### A survey of substitution energy and maximum atomic spin moment in hydrogen-doped crystals that contain oxygen

The 8 hydrogen-doped crystals that contain oxygen in the table below are compared by their substitution energy and maximum atomic spin moment. Every entry is a calculated value, obtained with PBE as implemented in VASP 6.6.1.

```
crystal    crystal structure                     defect  substitution energy (eV)  max. spin moment of an atom (μB)
Al2O3                   R-3c  H-doped, cell of 40 atoms                      7.98                               0.1
Hf2TiSnO8                 P2  H-doped, cell of 48 atoms                      4.60                               0.3
MnO2                  P4_2nm  H-doped, cell of 36 atoms                      2.60                               3.0
HfO2                  P2_1/c  H-doped, cell of 24 atoms                      6.02                               0.3
ZnCr2O4             I4_1/amd  H-doped, cell of 28 atoms                      4.60                               3.0
YNbO4                   P2/c  H-doped, cell of 24 atoms                      5.11                               0.4
CoNiO2                  R-3m  H-doped, cell of 28 atoms                      2.17                               2.3
YTaO4                   P2_1  H-doped, cell of 24 atoms                      5.07                               0.4
```

The spread in substitution energy is bounded by H-doped CoNiO2, at 2.17 eV, and H-doped Al2O3, at 7.98 eV. As a rule, though not without exceptions, the maximum atomic spin moment falls as the substitution energy rises. The tendency does not hold everywhere. For H-doped YNbO4, the substitution energy is 5.11 eV, above the 4.60 eV of H-doped Hf2TiSnO8, but the maximum atomic spin moment of H-doped YNbO4, 0.4 μB, is larger than that of H-doped Hf2TiSnO8, 0.3 μB.

The defects considered here are neutral, and their energies refer to atoms exchanged with the pure elements.